Listed here are 16 crystals of space group P-6m2 that contain carbon with their shear modulus, elastic constant C11 and formation energy. I obtained every value from PBEsol calculations run in the unnamed code.

```
crystal   shear modulus (GPa)  C11 (GPa)  formation energy (eV/atom)
TiW2CN2                268.99     712.17                       -0.90
NbMo2CN2               244.61     670.21                       -0.74
Ta2WCN2                216.75     614.31                       -0.76
TaNbCN                 190.62     575.33                       -0.81
TiTa2CN2               183.10     568.04                       -1.07
Nb2VCN2                195.22     554.17                       -0.92
TiV2CN2                200.05     553.63                       -1.03
TiNb2CN2               167.91     534.43                       -1.05
TiTaCN                 119.42     524.43                       -0.85
NbAlC2                 136.04     473.35                        0.10
TaNbRuC                 98.59     423.75                       -0.41
NbVRuC                  78.96     400.00                       -0.36
Mo2AlC                 128.77     371.49                       -0.12
TaAlMoC                130.67     361.08                       -0.39
HfAlWC                 118.86     335.21                       -0.41
ScIn3C3                 23.21     160.45                        0.97
```

As a rule, a higher formation energy goes with a lower elastic constant C11 here, with some exceptions. NbMo2CN2 and TiNb2CN2 go against this: NbMo2CN2 has the higher formation energy of the two (-0.74 eV/atom against -1.05 eV/atom), yet its elastic constant C11 is higher (670.21 GPa against 534.43 GPa).